## Crystals that contain manganese compared by volume per atom, maximum atomic spin moment and density

For 14 crystals that contain manganese, the volume per atom, maximum atomic spin moment and density given here were computed with PBEsol, using VASP. The mean atomic mass needs no calculation of this kind, since it is fixed by the formula of each crystal.

| crystal | structure | volume per atom (Å³) | mean atomic mass (u) | max. spin moment of an atom (μB) | density (g/cm³) |
|---|---|---|---|---|---|
| MnCdTe2 | I-42d | 32.168 | 105.64 | 4.23 | 5.45 |
| MgMnBi2 | P4/nmm | 23.731 | 124.30 | 3.39 | 8.70 |
| La2MnCoSiGe | Pm | 19.689 | 82.07 | 1.99 | 6.92 |
| Mg2Mn3AlS8 | R-3m | 17.483 | 35.49 | 2.19 | 3.37 |
| Mn5S8 | C2/m | 14.533 | 40.86 | 2.07 | 4.67 |
| MnPd2 | Pnma | 14.210 | 89.26 | 3.77 | 10.43 |
| Mn2Ni3Au3 | P-4m2 | 13.562 | 109.61 | 3.79 | 13.42 |
| Sr2MnTeO6 | I4/m | 12.828 | 45.38 | 4.28 | 5.87 |
| MnCoSi | half-Heusler | 12.754 | 47.32 | 2.63 | 6.16 |
| ZrMnO3 | R-3 | 11.962 | 38.83 | 4.38 | 5.39 |
| LaMnO3 | Pnma | 11.659 | 48.37 | 3.44 | 6.89 |
| Mn2Fe2Ni | I4mm | 10.959 | 56.05 | 2.48 | 8.49 |
| MnFeNi2 | Imm2 | 10.630 | 57.04 | 2.27 | 8.91 |
| MnCoNi6 | Pmm2 | 10.608 | 58.25 | 3.03 | 9.12 |

At 4.38 μB, the maximum atomic spin moment of ZrMnO3 is the largest listed, whereas that of La2MnCoSiGe, at 1.99 μB, is the smallest. Whatever the mean atomic mass, the maximum atomic spin moment varies without any evident dependence on it in this set. A mean maximum atomic spin moment of 4.03 μB is found for the 3 crystals that contain oxygen, compared with 2.89 μB for all other entries.